## The minimum direct gaps of crystals of three elements from calculation

For 12 crystals of three elements, the table gives the minimum direct gaps as calculated with r2SCAN in VASP. The structures had been relaxed with rVV10 before these calculations. Unlike the other columns, the mean atomic mass follows directly from the formula.

| crystal | minimum direct gap (eV) | mean atomic mass (u) |
|---|---|---|
| Mo4Te7Se (P3m1) | 0.52 | 113 |
| MgCdS2 (P-6m2) | 1.49 | 50 |
| W4Te7Se (P3m1) | 0.56 | 142 |
| ZnWO4 (C2/c) | 3.70 | 52 |
| CdZnS2 (P-6m2) | 0.69 | 60 |
| Lu2Ge2O5 (P-3m1) | 1.14 | 64 |
| GeSnS4 (P-3m1) | 1.30 | 53 |
| Y2Ge2O5 (P-3m1) | 1.14 | 45 |
| GeSnC2 (P-6m2) | 1.31 | 54 |
| Y2Ge2Te5 (P-3m1) | 1.03 | 107 |
| GeBi2Te4 (R3m) | 0.42 | 143 |
| GeSnO4 (P-3m1) | 2.08 | 43 |

The minimum direct gap is largest for ZnWO4 (3.70 eV) and smallest for GeBi2Te4 (0.42 eV). A higher mean atomic mass mostly goes with a smaller minimum direct gap. GeSnC2 runs against this tendency: its mean atomic mass is higher than that of Y2Ge2O5 (54 u vs. 45 u), but its minimum direct gap is larger (1.31 eV vs. 1.14 eV). Nearly equal mean atomic mass does not imply similar minimum direct gap: ZnWO4 and GeSnS4 have 52 u and 53 u, but 3.70 eV and 1.30 eV.